### Table: formation energy, maximum zone-centre phonon frequency without LO shift and minimum optical phonon frequency for crystals of three elements

Below are 6 crystals of three elements with their formation energy, maximum zone-centre phonon frequency without LO shift and minimum optical phonon frequency, each calculated in GPAW using WC.

```
crystal          structure  formation energy (eV/atom)  max. phonon at Γ, no LO shift (cm⁻¹)  min. optical phonon at Γ (cm⁻¹)
Ge3Te2Se            I4/mmm                     -0.1312                                123.08                           -93.96
HgZnTe2               P3m1                     -0.2525                                173.98                            25.41
KCdSb               P4/nmm                     -0.3945                                143.75                            34.70
YGa2N3                Immm                     -0.6386                                605.27                          -194.94
ScPdP         half-Heusler                     -1.0839                                264.07                           228.86
TiGeO3    cubic perovskite                     -2.0496                                581.43                          -242.67
```

The formation energy is highest for Ge3Te2Se, at -0.1312 eV/atom, and lowest for TiGeO3, at -2.0496 eV/atom. Across the table, formation energies and maximum zone-centre phonon frequencies without LO shift mostly move in opposite directions. Not every pair follows the rule. The formation energy of HgZnTe2 is higher than that of KCdSb, -0.2525 eV/atom against -0.3945 eV/atom, yet its maximum zone-centre phonon frequency without LO shift, 173.98 cm⁻¹, is higher than that of KCdSb, 143.75 cm⁻¹. The table gives imaginary frequencies a minus sign. A structure with such a frequency is not stable in the form shown.